### Comparison of lattice parameter a and density across crystals of space group Pmn2_1

The table below lists the lattice parameter a and density of 15 crystals of space group Pmn2_1, as calculated with Stillinger-Weber in LAMMPS 22 Jul 2025. No calculation is needed for the mean atomic mass, which is determined by the formula of each crystal.

| crystal | a (Å) | density (g/cm³) | mean atomic mass (u) |
|---|---|---|---|
| Zn2SeS | 3.92 | 4.687 | 60.45 |
| ZnHgS2 | 3.99 | 6.129 | 82.52 |
| CdZnS2 | 4.00 | 4.523 | 60.48 |
| CdHgS2 | 4.13 | 6.266 | 94.28 |
| ZnCdSe2 | 4.15 | 5.551 | 83.93 |
| Zn2TeSe | 4.16 | 5.471 | 84.33 |
| ZnCd2TeSeS | 4.19 | 5.446 | 88.14 |
| Cd2SeS | 4.20 | 5.316 | 83.96 |
| Hg2SeS | 4.22 | 8.004 | 128.05 |
| HgCdSe2 | 4.29 | 7.004 | 117.74 |
| Cd2TeS | 4.32 | 5.487 | 96.12 |
| Hg2TeS | 4.32 | 8.024 | 140.21 |
| Cd2TeSe | 4.42 | 5.833 | 107.85 |
| ZnCdTe2 | 4.45 | 5.792 | 108.25 |
| HgCdTe2 | 4.57 | 6.971 | 142.05 |

Crystals with a higher mean atomic mass are generally found to have a larger lattice parameter a as well, although the trend is not followed in every case. The trend does not hold for CdHgS2 and Cd2SeS: although CdHgS2 has the higher mean atomic mass of the two (94.28 u against 83.96 u), its lattice parameter a of 4.13 Å is smaller than the 4.20 Å of Cd2SeS.